Computed mean nearest-neighbour distance, minimum optical phonon frequency and maximum zone-centre phonon frequency without LO shift for a set of crystals of space group I4/m

For 9 crystals of space group I4/m we collect here the mean nearest-neighbour distance, minimum optical phonon frequency and maximum zone-centre phonon frequency without LO shift, obtained from calculations with PET-OMAD-S in UPET.

| crystal | mean nearest-neighbour distance (Å) | min. optical phonon at Γ (cm⁻¹) | max. phonon at Γ, no LO shift (cm⁻¹) |
|---|---|---|---|
| Sr2CaMoO6 | 2.0786 | -85.52 | 791.7 |
| Na4IrO4 | 2.0799 | 151.80 | 701.0 |
| ZrTi4N5 | 2.0852 | 185.93 | 627.6 |
| YIn4N5 | 2.2825 | 131.49 | 527.8 |
| Re5As4 | 2.4874 | 103.73 | 283.5 |
| TiW4 | 2.7196 | 145.93 | 280.5 |
| Mg4Sc | 3.0992 | 157.20 | 252.6 |
| TiAu4 | 2.7911 | 70.76 | 199.8 |
| Y5AuTe4 | 2.9345 | 48.55 | 182.9 |

On the whole, the mean nearest-neighbour distance is smaller in crystals whose maximum zone-centre phonon frequency without LO shift is higher, although not in every case. The tendency breaks down for Mg4Sc and TiAu4: Mg4Sc has the higher maximum zone-centre phonon frequency without LO shift of the two (252.6 cm⁻¹ against 199.8 cm⁻¹), yet its mean nearest-neighbour distance (3.0992 Å) is larger than that of TiAu4 (2.7911 Å). The mean nearest-neighbour distance is largest for Mg4Sc (3.0992 Å) and smallest for Sr2CaMoO6 (2.0786 Å). Where the table lists a negative frequency, the mode is in fact imaginary. Such a mode indicates that the structure is not stable in this form.